Lattice parameter c, formation energy and lattice parameter b of crystals of space group I2_12_12_1

For 6 crystals of space group I2_12_12_1, we compute the lattice parameter c, formation energy and lattice parameter b with PBE, using SIESTA 5.4.2, and collect the results in the table below.

```
crystal  c (Å)  formation energy (eV/atom)  b (Å)
CdCO      8.50                        0.27   6.66
SiSn     12.16                        0.13   6.08
GaAgSeS  10.95                       −0.52   6.07
GaAuSeS  11.23                       −0.35   6.07
LiGaSeS  10.82                       −1.05   5.81
GaCuSeS  11.05                       −0.55   5.56
```

The lattice parameter c does not follow the lattice parameter b in any clear way here. The series GaCuSeS 11.05 Å, GaAgSeS 10.95 Å, GaAuSeS 11.23 Å replaces one element by the next one down its group, yet the lattice parameter c does not change in one direction throughout.